Using SCAN in GPAW, volume per atom and density were calculated for 6 elemental crystals, and the table gives the results.

| crystal | volume per atom (Å³) | density (g/cm³) |
|---|---|---|
| Os (hcp) | 13.46 | 23.47 |
| Ru (hcp) | 13.36 | 12.56 |
| Nb (Pm-3m) | 19.46 | 7.93 |
| Sn (diamond) | 34.96 | 5.64 |
| Se (P3_121) | 28.27 | 4.64 |
| Ba (bcc) | 65.12 | 3.50 |

With 65.12 Å³, Ba has the largest volume per atom in the table, while Ru has the smallest, 13.36 Å³. A tendency is clear: where the volume per atom is larger, the density is mostly lower. Against the trend, the density of Os (23.47 g/cm³) is higher than that of Ru (12.56 g/cm³), even though the volume per atom of Os is larger, 13.46 Å³ against 13.36 Å³. Why is Os denser than Ru despite its larger volume per atom? Its mean atomic mass is 190.2 u, against 101.1 u for Ru, and since density is mean atomic mass over volume per atom, this difference in mass is the reason. For Os and Ru, similar values of volume per atom, 13.46 Å³ and 13.36 Å³, come with distinct values of density, 23.47 g/cm³ and 12.56 g/cm³.